# Crystals of space group R3 that contain oxygen compared by lattice parameter a, formation energy and effective electron mass

This table collects 7 crystals of space group R3 that contain oxygen together with their lattice parameter a, formation energy and effective electron mass. The values come from calculations with PBE+D3(BJ), run in CP2K. Unlike the other columns, the mean atomic mass is not calculated from the crystal structure but from the formula alone.

\begin{tabular}{lrrrr}
\hline
crystal & a (Å) & formation energy (eV/atom) & mean atomic mass (u) & electron mass (mₑ) \\
\hline
MgZnCd2Sn4O12 & 5.476 & -1.53 & 49 & 0.18 \\
Al2GaInO6 & 5.057 & -2.36 & 33 & 0.30 \\
MgCdSn2O6 & 5.475 & -1.71 & 47 & 0.20 \\
AlGa2InO6 & 5.110 & -2.06 & 38 & 0.24 \\
MgZnSn2O6 & 5.357 & -1.72 & 42 & 0.22 \\
AlGaIn2O6 & 5.221 & -1.98 & 42 & 0.21 \\
LuAl2GaO6 & 5.100 & -2.82 & 39 & 0.36 \\
\hline
\end{tabular}

The lattice parameter a runs from 5.057 Å for Al2GaInO6 up to 5.476 Å for MgZnCd2Sn4O12. As a general tendency, the lattice parameter a is larger where the formation energy is higher. Here is one case that does not fit: the formation energy is −2.36 eV/atom for Al2GaInO6 and −2.82 eV/atom for LuAl2GaO6, while the lattice parameter a is 5.057 Å for Al2GaInO6 and 5.100 Å for LuAl2GaO6, so Al2GaInO6 has the smaller lattice parameter a of the two. We can split the table into two groups: 3 crystals that contain tin, with a mean lattice parameter a of 5.436 Å, and the rest, with a mean of 5.122 Å.